Below are elastic constant C33, density and bulk modulus of 18 crystals that contain oxygen. We calculated them with the unnamed code at the rVV10 level.

| crystal | structure | C33 (GPa) | density (g/cm³) | bulk modulus (GPa) |
|---|---|---|---|---|
| PtTeO | P3m1 | 111.37 | 10.790 | 98 |
| PtSeO | P3m1 | 85.86 | 10.176 | 86 |
| Pt4Se3SO4 | P3m1 | 80.45 | 9.896 | 84 |
| W3MoO8 | P-6m2 | 67.53 | 9.160 | 110 |
| NiPtO4 | P-3m1 | 54.17 | 7.926 | 79 |
| Ba2TiRuO6 | P4/mmm | 289.67 | 6.554 | 162 |
| BaSnO2 | P4mm | 43.88 | 6.280 | 53 |
| SnO | P4/nmm | 33.20 | 5.976 | 39 |
| GeSnO2 | P4/nmm | 38.71 | 5.511 | 43 |
| Ga2Fe2O5 | P-3m1 | 103.31 | 5.352 | 104 |
| ZnGe2SnO5 | P3m1 | 31.45 | 5.013 | 51 |
| NiO2 | P6_3mc | 52.59 | 5.001 | 80 |
| NiH2O2 | P-3m1 | 65.47 | 3.900 | 64 |
| NiIClO8 | R3 | 32.72 | 3.713 | 25 |
| TeCO | R3m | 43.47 | 3.284 | 9 |
| SeCO | R3m | 42.83 | 2.659 | 9 |
| MgH2O2 | P-3m1 | 69.85 | 2.366 | 55 |
| CSO | R3m | 38.36 | 1.646 | 9 |

The highest elastic constant C33 in the table belongs to Ba2TiRuO6, at 289.67 GPa. The lowest belongs to ZnGe2SnO5, at 31.45 GPa. Crystals with a higher elastic constant C33 mostly have a higher bulk modulus as well. The tendency does not hold for TeCO compared with ZnGe2SnO5. TeCO has the higher elastic constant C33, 43.47 GPa against 31.45 GPa. Its bulk modulus of 9 GPa is still lower than the 51 GPa of ZnGe2SnO5.